### Calculated outward shift of the neighbours and maximum shift of a host atom for molybdenum vacancies

This section looks at 11 molybdenum vacancies. For each of them, the outward shift of the neighbours and maximum shift of a host atom were calculated with rev-vdW-DF2, using VASP 6.6.1.

| crystal | crystal structure | defect | mean outward shift of neighbours (Å) | max. shift of a host atom (Å) |
|---|---|---|---|---|
| Mo4Te7S | P3m1 | Mo vacancy (site 4 of 4), cell of 35 atoms | 0.063 | 0.205 |
| TiMo3S8 | P-6m2 | Mo vacancy (site 1 of 2), cell of 35 atoms | 0.062 | 0.144 |
| W2Mo2SeS7 | P3m1 | Mo vacancy (site 1 of 2), cell of 35 atoms | 0.045 | 0.071 |
| VReMo2S8 | Pmm2 | Mo vacancy (site 2 of 2), cell of 23 atoms | 0.016 | 0.131 |
| MoS2 | R3m | Mo vacancy, −1% biaxial strain in the (0001) plane, cell of 35 atoms | −0.012 | 0.040 |
| ZrMoTe2Se2 | Pm | Mo vacancy, cell of 23 atoms | −0.018 | 0.391 |
| NbWMo2Se8 | Pmm2 | Mo vacancy (site 2 of 2), cell of 23 atoms | −0.029 | 0.045 |
| Mo4Te7Se | Pm | Mo vacancy (site 1 of 4), cell of 23 atoms | −0.048 | 0.429 |
| Mo4Te5Se3 | Pm | Mo vacancy (site 2 of 4), cell of 23 atoms | −0.054 | 0.340 |
| WMo3Te8 | Pmm2 | Mo vacancy (site 1 of 3), cell of 23 atoms | −0.071 | 0.086 |
| WMoTe3S | P3m1 | Mo vacancy, cell of 23 atoms | −0.093 | 0.104 |

- The Mo vacancy in Mo4Te7Se has the largest maximum shift of a host atom in the table (0.429 Å), while the smallest maximum shift of a host atom belongs to the Mo vacancy in MoS2 (0.040 Å).
- The maximum shift of a host atom and the outward shift of the neighbours do not seem to be related in any clear way for these crystals.
- The mean maximum shift of a host atom is 0.259 Å for the 6 crystals that contain tellurium and 0.086 Å for the others.